Debye temperature and volume per atom of crystals that contain magnesium

Using SevenNet with SevenNet-0+D3(BJ), I obtained Debye temperature and volume per atom for 11 crystals that contain magnesium. These are listed in the table. I did not calculate the mean atomic mass. It is taken from the formula of each crystal.

\begin{tabular}{lrrr}
\hline
crystal & mean atomic mass (u) & elastic Debye temperature (K) & volume per atom (Å³) \\
\hline
MgIn4CdO8 (F-43m) & 51.71 & 362 & 13.660 \\
MgZnSn2O6 (Pm) & 42.31 & 396 & 11.969 \\
Mg2ZnCd2HgO6 (Cm) & 52.95 & 277 & 14.338 \\
MgZrTiO5 (Cmc2\_1) & 30.42 & 540 & 12.578 \\
MgZnGeO4 (Cm) & 32.33 & 363 & 12.028 \\
MgGeO3 (R32) & 28.99 & 665 & 9.755 \\
Mg2GaAgSe4 (I-42m) & 67.76 & 202 & 25.346 \\
MgCdGe2O6 (R3) & 37.80 & 512 & 10.661 \\
Mg5SeS4 (Imm2) & 32.87 & 343 & 22.923 \\
Mg2Zn3Cd2S7 (R3m) & 49.57 & 286 & 21.818 \\
Rb2BaMgP2O8 (P-3m1) & 37.32 & 388 & 14.053 \\
\hline
\end{tabular}

The largest value of Debye temperature in this set, 665 K, is that of MgGeO3. The smallest, 202 K, is that of Mg2GaAgSe4. Crystals with a higher Debye temperature mostly have a smaller volume per atom.

MgZrTiO5 and MgZnSn2O6 are an exception. MgZrTiO5 has the higher Debye temperature (540 K against 396 K). Yet its volume per atom is larger, at 12.578 Å³ against 11.969 Å³. I separated the 3 crystals that contain germanium from the rest. Their mean Debye temperature is 513 K, that of the rest 349 K.